**Calculated maximum atomic spin moment and Fermi velocity for crystals of three elements**

The values in the following table are maximum atomic spin moment and Fermi velocity for 10 crystals of three elements, all computed with LDA (VWN) in FLEUR MaX-R8.1. The structures used here come from earlier relaxations with PBEsol.

```
crystal               max. spin moment of an atom (μB)  mean Fermi velocity (×10⁵ m/s)
VNiSi (half-Heusler)                              0.63                            1.45
Co2AuSn (P4/mmm)                                  0.62                            1.89
CoNi2Pd (F-43m)                                   1.90                            1.98
Ni2MoSn (Heusler)                                 0.40                            2.22
Co2NiAg (I4/mmm)                                  1.68                            2.50
Co2NiPt (Pmmm)                                    1.73                            2.79
CoNiPt2 (Pmmm)                                    1.85                            3.07
FeRu2Pb (Heusler)                                 3.06                            3.15
Mn2NiPt (Pmmm)                                    3.50                            3.47
Fe2NiPt (Pmmm)                                    2.64                            3.70
```

Of all entries, Mn2NiPt shows the largest maximum atomic spin moment (3.50 μB) and Ni2MoSn the smallest (0.40 μB). There is a tendency for Fermi velocity and maximum atomic spin moment to go up together, with some exceptions. For Ni2MoSn and VNiSi the order is different: Ni2MoSn has the higher Fermi velocity (2.22 ×10⁵ m/s versus 1.45 ×10⁵ m/s), while its maximum atomic spin moment (0.40 μB) is smaller than that of VNiSi (0.63 μB). A further exception is Co2NiAg compared with CoNi2Pd. Although Co2NiAg has a higher Fermi velocity (2.50 ×10⁵ m/s versus 1.98 ×10⁵ m/s), its maximum atomic spin moment of 1.68 μB is smaller than the 1.90 μB found for CoNi2Pd. The mean maximum atomic spin moment is 2.43 μB for the 4 crystals that contain platinum and 1.38 μB for the rest.